The table below lists effective hole mass and ionisation energy for 8 sheets that contain selenium. All values were calculated with LDA in VASP 6.6.1. Before these calculations, the structures were relaxed with PBE+D3(BJ).

```
crystal,form,hole mass (mₑ),ionisation energy (eV)
As2Se3,2 layers,0.4,5.30
SnSeS,2 layers,0.4,6.23
WSeS,single layer,0.5,5.60
Sn2SeS3,3 layers,0.5,6.58
MoSe2,2 layers,1.3,5.30
GaSe,2 layers,2.0,5.67
GaInSeS,3 layers,2.0,5.87
InSe,single layer,3.7,6.22
```

Knowing the ionisation energy of a crystal here tells you little about its effective hole mass. For the 4 crystals that contain sulfur, I get a mean ionisation energy of 6.07 eV. The remaining ones give 5.62 eV. The ionisation energy hardly differs between SnSeS and InSe (6.23 eV and 6.22 eV). The effective hole mass does: 0.4 mₑ for SnSeS, 3.7 mₑ for InSe.